Calculated distance to the site's neighbours and change in volume per atom of point defects in crystals that contain phosphorus

The table below summarises the distance to the site's neighbours and change in volume per atom of 9 point defects in crystals that contain phosphorus. All values were obtained from PBEsol calculations performed in VASP.

| crystal | crystal structure | defect | mean distance to neighbours (Å) | change in volume (%) |
|---|---|---|---|---|
| Al3Ga3As2PN3 | P31m | Zn-doped, cell of 36 atoms | 2.214 | -0.628 |
| Li4PH | I4_1/a | C-doped, cell of 24 atoms | 2.221 | -8.467 |
| B3Sb2P | P3m1 | Sn-doped, +1% biaxial strain in the (0001) plane, cell of 24 atoms | 2.250 | 0.523 |
| CuSnPF | P4/mmm | 12.5% Ag | 2.351 | 0.797 |
| Al5Ga3P8 | P3m1 | Si-doped, cell of 32 atoms | 2.410 | 0.622 |
| Cs2TiPCl | P-6m2 | Se-doped, cell of 35 atoms | 2.574 | 0.957 |
| Al4AsP3 | I-42m | Sn-doped, −0.5% biaxial strain in the (001) plane, cell of 32 atoms | 2.608 | 1.580 |
| Li4Fe4As3P | Amm2 | 12.5% Au | 2.779 | 0.382 |
| Ga4Sb3P | P-43m | Pb-doped, cell of 32 atoms | 2.846 | 2.541 |

Pb-doped Ga4Sb3P shows the largest change in volume per atom of the set (2.541 %). At the other end lies C-doped Li4PH, with -8.467 %. In broad terms, the distance to the site's neighbours tends to be larger where the change in volume per atom is larger. Comparing CuSnPF with 12.5% Ag with Li4Fe4As3P with 12.5% Au illustrates a departure from the trend. With a change in volume per atom of 0.797 % against 0.382 %, CuSnPF with 12.5% Ag might be expected to follow the pattern, yet its distance to the site's neighbours of 2.351 Å is smaller than the 2.779 Å found for Li4Fe4As3P with 12.5% Au.